We calculated the elastic constant C11, elastic constant C12 and Young's modulus of 7 crystals of three elements with AM05+U, running the calculations in VASP. The table gathers the results.

```
crystal	C11 (GPa)	C12 (GPa)	Young's modulus (GPa)
SrTiO3 (cubic perovskite)	337	96.5	283
CaTiO3 (cubic perovskite)	355	94.2	272
ScNiSb (half-Heusler)	218	63.0	175
LuNiSb (half-Heusler)	214	52.9	162
Sr3NiO4 (Pm-3m)	198	49.5	153
YNiSb (half-Heusler)	209	45.6	149
NbAg3S4 (P-43m)	64	10.6	38
```

The highest Young's modulus belongs to SrTiO3 (283 GPa), the lowest to NbAg3S4 (38 GPa). Here the order by Young's modulus and the order by elastic constant C12 agree for every single crystal in the table.